Results for films that contain palladium: mean nearest-neighbour distance, density of states near the Fermi level and work function

We calculated the mean nearest-neighbour distance, density of states near the Fermi level and work function of 12 films that contain palladium with PBEsol, using VASP 6.6.1, and collect the values below.

| crystal | crystal structure | film | mean nearest-neighbour distance (Å) | DOS within 0.2 eV of the Fermi level (states/eV per atom) | work function (eV) |
|---|---|---|---|---|---|
| PdRh(10-11) | R-3m | 9.3 Å | 2.6299 | 1.768 | 5.1 |
| Ni3Pd2(100) | C2/m | 3.7 Å | 2.4651 | 1.766 | 5.0 |
| CuPd3(100) | I4/mmm | 3.8 Å | 2.5857 | 1.678 | 5.2 |
| AuPd2(001) | Cmcm | 5.9 Å | 2.7464 | 1.314 | 5.3 |
| Co2Pd(110) | I4/mmm | 9.2 Å | 2.4011 | 1.042 | 4.9 |
| PdIrGe(100) | P4/nmm | 7.7 Å | 2.4685 | 0.713 | 5.0 |
| LaInPd2(10-10) | P6_3/mmc | 12.0 Å | 2.7686 | 0.621 | 3.4 |
| Ag2Pd3Sn(010) | C2/m | 6.2 Å | 2.7161 | 0.438 | 4.6 |
| Ag2Pd(100) | C2/m | 6.9 Å | 2.7790 | 0.391 | 4.9 |
| NiPdSi2(010) | P2_1/m | 10.2 Å | 2.2915 | 0.374 | 4.8 |
| NiPdSi4(11-20) | R-3m | 3.9 Å | 2.3552 | 0.370 | 4.5 |
| ZnAlPd(110) | half-Heusler | 6.2 Å | 2.4800 | 0.363 | 4.3 |

PdRh(10-11) reaches the highest density of states near the Fermi level in the table (1.768 states/eV per atom), while ZnAlPd(110) has the lowest (0.363 states/eV per atom). Crystals with a larger work function mostly have a higher density of states near the Fermi level as well. An exception appears between NiPdSi2(010) (work function 4.8 eV, density of states near the Fermi level 0.374 states/eV per atom) and LaInPd2(10-10) (work function 3.4 eV, density of states near the Fermi level 0.621 states/eV per atom). The work function is larger for NiPdSi2(010), but its density of states near the Fermi level is lower.